## Table of maximum gap near the Fermi level, distance to the site's neighbours, change in volume per atom and maximum atomic spin moment for lead-doped crystals

Here are maximum gap near the Fermi level, distance to the site's neighbours, change in volume per atom and maximum atomic spin moment for 7 lead-doped crystals. The calculations used PBEsol and were carried out in VASP.

```
crystal    crystal structure                                                                defect  max. gap near the Fermi level (eV)  mean distance to neighbours (Å)  change in volume (%)  max. spin moment of an atom (μB)
Rb3InS3                 C2/m                                            Pb-doped, cell of 28 atoms                                 1.0                            2.645                  1.89                             0.144
KNa2BN2               I4/mmm                                            Pb-doped, cell of 30 atoms                                 1.3                            2.664                  4.35                             0.184
AlN                      R3m  Pb-doped, +2.25% biaxial strain in the (111) plane, cell of 32 atoms                                 2.1                            2.252                  1.77                             0.141
Al3GaB2N6                 Cm                                            Pb-doped, cell of 36 atoms                                 1.8                            2.192                  4.09                             0.195
ScAlBi2O6                R-3                                            Pb-doped, cell of 40 atoms                                 2.1                            2.467                 −0.26                             0.167
ScAl2GaN4              P-42m                                            Pb-doped, cell of 32 atoms                                 1.6                            2.295                  3.94                             0.129
Sc3InO6                   R3                                            Pb-doped, cell of 40 atoms                                 2.0                            2.341                  1.27                             0.235
```

Crystals with a larger change in volume per atom mostly have a smaller maximum gap near the Fermi level. Pb-doped Al3GaB2N6 and Pb-doped Rb3InS3 are one exception to this. The change in volume per atom of Pb-doped Al3GaB2N6 is larger (4.09 % against 1.89 %). Its maximum gap near the Fermi level is larger (1.8 eV against 1.0 eV).

The change in volume per atom ranges from −0.26 % for Pb-doped ScAlBi2O6 to 4.35 % for Pb-doped KNa2BN2. The mean change in volume per atom is 3.54 % for the 4 crystals that contain nitrogen. For the remaining crystals it is 0.97 %.